**A table of elastic constant C13, Debye temperature and elastic constant C33 for crystals of space group P3m1**

Using PET-OMAD-S in UPET 0.3.1, we calculated the elastic constant C13, Debye temperature and elastic constant C33 of 12 crystals of space group P3m1, and the results are listed below. Unlike the other columns, the mean atomic mass comes straight from the formula rather than from the calculations.

```
crystal,mean atomic mass (u),C13 (GPa),elastic Debye temperature (K),C33 (GPa)
GaInBAs3,70.02,42,293,166
TaNb5CN5,60.63,233,565,428
Mg2Cd4Te3Se3,93.16,30,172,69
Nb2Si4Ge3C3,46.01,61,375,214
GeSn2Te2Se,107.37,28,198,49
Hg6Te3Se2S,148.03,32,133,75
Zn2CdO3,48.53,95,311,222
BeGeBi2,124.90,24,185,92
ZnCdO2,52.45,93,288,208
SiC7,14.02,30,1678,993
Zn4TeSe2S,72.39,35,263,116
Ge4SnPb,102.74,29,209,91
```

In most cases, the crystals with a higher Debye temperature also show a higher elastic constant C33. Counterexample: GeSn2Te2Se, Debye temperature 198 K, elastic constant C33 49 GPa, against Hg6Te3Se2S, Debye temperature 133 K, elastic constant C33 75 GPa. The Debye temperature is higher for GeSn2Te2Se, the elastic constant C33 lower.